**Fermi velocity and density of states near the Fermi level of elemental crystals**

Using LDA in ABINIT, we obtained the Fermi velocity and density of states near the Fermi level of 12 elemental crystals. The table shows them. Before these calculations, all structures had been relaxed with PBE.

| crystal | structure | mean Fermi velocity (×10⁵ m/s) | DOS within 0.2 eV of the Fermi level (states/eV per atom) |
|---|---|---|---|
| Al | hcp | 14.706 | 0.4 |
| W | bcc | 8.040 | 0.5 |
| Mo | bcc | 7.813 | 0.6 |
| Li | hcp | 7.527 | 0.5 |
| Rb | I4_1/amd | 6.300 | 0.9 |
| Zr | fcc | 4.820 | 1.5 |
| Ta | hcp | 4.820 | 1.3 |
| Nb | hcp | 4.723 | 1.4 |
| Fe | bcc | 3.988 | 1.0 |
| Hf | hcp | 3.824 | 0.8 |
| Fe | fcc | 3.507 | 1.8 |
| Ni | fcc | 2.726 | 1.8 |

Fermi velocity and density of states near the Fermi level mostly run in opposite directions. A higher Fermi velocity usually comes with a lower density of states near the Fermi level. Compare Zr with Hf. The Fermi velocity of Zr is higher, at 4.820 ×10⁵ m/s against 3.824 ×10⁵ m/s. But its density of states near the Fermi level is higher, at 1.5 states/eV per atom against 0.8 states/eV per atom.